The table lists volume per atom, density, effective hole mass and band gap for 6 crystals of space group Cc. All values were calculated at the LDA level with VASP 6.6.1.

| crystal | volume per atom (Å³) | density (g/cm³) | hole mass (mₑ) | band gap (eV) |
|---|---|---|---|---|
| BeCd2Se3 | 23.0 | 5.655 | 0.31 | 1.3 |
| GaIn2P3 | 22.9 | 4.732 | 0.15 | 0.9 |
| Ga2BP3 | 16.4 | 4.096 | 0.28 | 1.0 |
| MgZn2S3 | 19.7 | 3.528 | 0.44 | 2.5 |
| TiSiN2O | 13.9 | 2.872 | 2.13 | 2.5 |
| Li2GeS3 | 19.1 | 2.641 | 0.71 | 2.5 |

Crystals with a larger effective hole mass tend to have a larger band gap.

With LDA, calculated volumes are typically a little too small and densities a little too large.